# Minimum direct gap and effective electron mass across a set of crystals of three elements

This section looks at 14 crystals of three elements. For each of them, the minimum direct gap and effective electron mass were calculated with PBE, using SIESTA. Before these calculations, the crystal structures were relaxed with PBEsol, which is another method.

| crystal | structure | minimum direct gap (eV) | electron mass (mₑ) |
|---|---|---|---|
| Cd5Te4Se | R3m | 0.6 | 0.1 |
| ScInN2 | C2/m | 1.2 | 0.6 |
| Sc3BiN4 | C2/m | 1.4 | 0.5 |
| Sc3Ga2N5 | C2/m | 1.5 | 0.5 |
| ScGaN2 | P3m1 | 2.3 | 0.2 |
| Zr3Si3N8 | R3 | 2.5 | 1.1 |
| NaGaS2 | I-42d | 2.8 | 0.3 |
| GaAlN2 | Pmc2_1 | 3.1 | 0.3 |
| ScInO3 | R32 | 3.1 | 0.4 |
| AlGaO3 | Cm | 3.3 | 0.3 |
| Si3Ge3N8 | Cc | 3.6 | 0.5 |
| LaScO3 | Pnma | 4.0 | 1.2 |
| SiGeO4 | C222_1 | 4.1 | 0.6 |
| Al3GaO6 | R3 | 4.9 | 0.4 |

The minimum direct gap ranges from 0.6 eV for Cd5Te4Se up to 4.9 eV for Al3GaO6. In this table, there is no clear relation between the effective electron mass and the minimum direct gap. For the crystals that contain oxygen, 5 in total, the mean minimum direct gap is 3.9 eV. For the rest it is 2.1 eV.